### Lattice parameter a and density of crystals with the zinc-blende structure

The numbers below are calculated, not measured. They give lattice parameter a and density for 9 crystals with the zinc-blende structure, from PBE runs in VASP 6.6.1.

\begin{tabular}{lrr}
\hline
crystal & a (Å) & density (g/cm³) \\
\hline
CdTe & 6.62 & 5.49 \\
TiTa & 5.87 & 7.50 \\
NaF & 5.12 & 2.08 \\
NaZr & 6.56 & 2.68 \\
MnO & 4.80 & 4.25 \\
PbTe & 7.33 & 5.64 \\
NbP & 5.58 & 4.73 \\
CoAu & 5.63 & 9.54 \\
CsH & 7.00 & 2.60 \\
\hline
\end{tabular}

Of all these crystals, PbTe has the largest lattice parameter a and MnO the smallest. The values are 7.33 Å and 4.80 Å. In this set, density and lattice parameter a look unrelated. Compare NbP and CoAu. Their lattice parameters a are close, 5.58 Å and 5.63 Å. Their densities, 4.73 g/cm³ and 9.54 g/cm³, are clearly apart. PBE usually gives volumes slightly larger than measured. So the densities come out slightly too low.